Results for point defects in crystals that contain indium: density of states near the Fermi level and change in volume per atom

The following table holds calculated density of states near the Fermi level and change in volume per atom for 20 point defects in crystals that contain indium. The calculations used PBE and were run in Quantum ESPRESSO 7.5.

| crystal | crystal structure | defect | DOS within 0.4 eV of the Fermi level (states/eV per atom) | change in volume (%) |
|---|---|---|---|---|
| SrIn2 | P6_3/mmc | Y-doped, cell of 24 atoms | 0.26 | -1.883 |
| AlIn3Sb3As | Pmmm | 16.7% Cd | 0.51 | -0.529 |
| In | I4/mmm | 6.25% Ga | 0.44 | -2.224 |
| InSe | rock salt | Al-doped, cell of 32 atoms | 0.43 | -0.733 |
| La6In2CO | P4/mmm | 16.7% Ba | 0.69 | 3.670 |
| In2AsN | P3m1 | 25% Cd | 0.24 | -3.020 |
| Na5In3O4 | Pmm2 | 16.7% Pb | 0.11 | 2.914 |
| InAu | P4/mmm | Hg-doped, cell of 32 atoms | 0.31 | 1.315 |
| InBi | P4/nmm | 6.25% Sn, +0.5% biaxial strain in the (001) plane | 0.41 | -0.729 |
| AlIn3P2N2 | Cmm2 | 16.7% Hg | 0.16 | -0.091 |
| CaIn2 | P6_3/mmc | La-doped, cell of 36 atoms | 0.25 | 0.429 |
| In2Pt | antifluorite | Al-doped, cell of 24 atoms | 0.43 | -1.301 |
| LaIn3 | Cu3Au type | Ca-doped, cell of 32 atoms | 0.48 | -0.291 |
| AlInCu | Amm2 | 25% Hg | 0.36 | -0.017 |
| In4Sb3N | P-4m2 | 25% Cd | 0.24 | -1.613 |
| Al3In3P2N4 | P3m1 | 11.1% Ge | 0.09 | 1.406 |
| Ga2In3Te3Se2 | C2/m | 25% Br | 0.43 | 3.149 |
| TaInSe2 | P-6m2 | 11.1% Ga | 0.45 | -0.514 |
| In3Au4Sn | Pmm2 | 25% Ag | 0.35 | 0.029 |
| GaInAsN | R3m | Hg-doped, cell of 28 atoms | 0.13 | 0.216 |

Between density of states near the Fermi level and change in volume per atom, the values in the table reveal no clear connection. The mean density of states near the Fermi level is 0.17 states/eV per atom for the 5 crystals that contain nitrogen and 0.39 states/eV per atom for the others. With 0.69 states/eV per atom, La6In2CO with 16.7% Ba has the highest density of states near the Fermi level of all, while the density of states near the Fermi level of Al3In3P2N4 with 11.1% Ge, 0.09 states/eV per atom, is the lowest in the table.